The table lists the density of states near the Fermi level and substitution energy of 10 point defects in crystals that contain copper, calculated with PBEsol in Quantum ESPRESSO 7.5.

| crystal | crystal structure | defect | DOS within 0.4 eV of the Fermi level (states/eV per atom) | substitution energy (eV) |
|---|---|---|---|---|
| CuPt7 | Fm-3m | Ag-doped, cell of 32 atoms | 1.2 | 0.489 |
| LaCu2 | P6/mmm | Y-doped, cell of 36 atoms | 0.7 | −0.117 |
| Zr2CuSb3 | P-4m2 | As-doped, cell of 24 atoms | 0.6 | −0.163 |
| In4CuAg | I422 | Pt-doped, cell of 24 atoms | 0.4 | −1.278 |
| MgCu2 | R-3m | Au-doped, −1.5% biaxial strain in the (111) plane, cell of 24 atoms | 0.4 | −0.144 |
| Al2Cu | Immm | Ga-doped, cell of 27 atoms | 0.3 | 0.058 |
| Cu3PTe4 | I-42m | Hg-doped, cell of 32 atoms | 0.3 | 0.136 |
| Cu4SbAs | P4mm | Ge-doped, cell of 24 atoms | 0.3 | 0.027 |
| NaCu2 | cubic Laves | Li-doped, cell of 24 atoms | 0.3 | −0.015 |
| Al3Cu2 | P-3m1 | Au-doped, cell of 30 atoms | 0.3 | −0.276 |

Of all entries, Ag-doped CuPt7 reaches the highest substitution energy (0.489 eV), while Pt-doped In4CuAg shows the lowest (−1.278 eV). We find no clear link between the density of states near the Fermi level and the substitution energy in this set. The report treats the defects as neutral and takes the pure elements as the source and sink of exchanged atoms.